Computed densities of states near the Fermi level of crystals of space group P3m1

For 7 crystals of space group P3m1, the densities of states near the Fermi level were calculated with PBE+rVV10L using VASP 6.6.1, and the results are collected in the table. Structural relaxation had been carried out earlier with PBE+D3(BJ), and the relaxed structures were used as given. The column for mean atomic mass was filled in from the formulas, not from the calculations.

| crystal | DOS within 0.2 eV of the Fermi level (states/eV per atom) | mean atomic mass (u) |
|---|---|---|
| B2PN | 0.1 | 16.65 |
| Ga2PN | 0.2 | 46.11 |
| Al2PN | 0.3 | 24.74 |
| TiMoTeSe3 | 0.3 | 84.72 |
| NbSnSeS3 | 0.4 | 64.46 |
| TiTeSe | 0.4 | 84.81 |
| TaMoTeSe3 | 0.5 | 106.90 |

TaMoTeSe3 gave the highest density of states near the Fermi level of all the crystals listed (0.5 states/eV per atom), and B2PN gave the lowest density of states near the Fermi level (0.1 states/eV per atom). The mean atomic mass and the density of states near the Fermi level mostly rose together: crystals with a higher mean atomic mass generally showed a higher density of states near the Fermi level. Ga2PN did not follow this tendency. Its mean atomic mass was higher than that of Al2PN (46.11 u against 24.74 u), yet its density of states near the Fermi level was lower, at 0.2 states/eV per atom against 0.3 states/eV per atom. For B2PN 0.1 states/eV per atom, Al2PN 0.3 states/eV per atom, Ga2PN 0.2 states/eV per atom, which differed only in one element taken from further down the same group, the density of states near the Fermi level did not rise or fall consistently.